### Calculated lattice parameter a and density of crystals of the CsCl type

Below we give the lattice parameter a and density for 13 crystals of the CsCl type, as calculated with optB88-vdW in VASP 6.6.1.

| crystal | a (Å) | density (g/cm³) |
|---|---|---|
| YMg | 3.77 | 3.50 |
| YAu | 3.59 | 10.27 |
| YRh | 3.42 | 7.96 |
| ScAl | 3.37 | 3.12 |
| AlAg | 3.24 | 6.59 |
| WMo | 3.17 | 14.53 |
| TiRh | 3.10 | 8.39 |
| AlIr | 3.02 | 13.24 |
| AlRh | 3.00 | 7.98 |
| FeRh | 3.00 | 9.76 |
| CoMo | 2.99 | 9.57 |
| TiFe | 2.94 | 6.76 |
| AlCo | 2.84 | 6.20 |

The density ranges from 3.12 g/cm³ for ScAl to 14.53 g/cm³ for WMo. In this set, the density does not follow the lattice parameter a in any evident way. AlIr and AlRh show that a similar lattice parameter a (3.02 Å, 3.00 Å) does not imply a similar density (13.24 g/cm³, 7.98 g/cm³). The series AlCo 6.20 g/cm³, AlRh 7.98 g/cm³, AlIr 13.24 g/cm³ differs in one element only, taken down a group, and shows a density that rises throughout.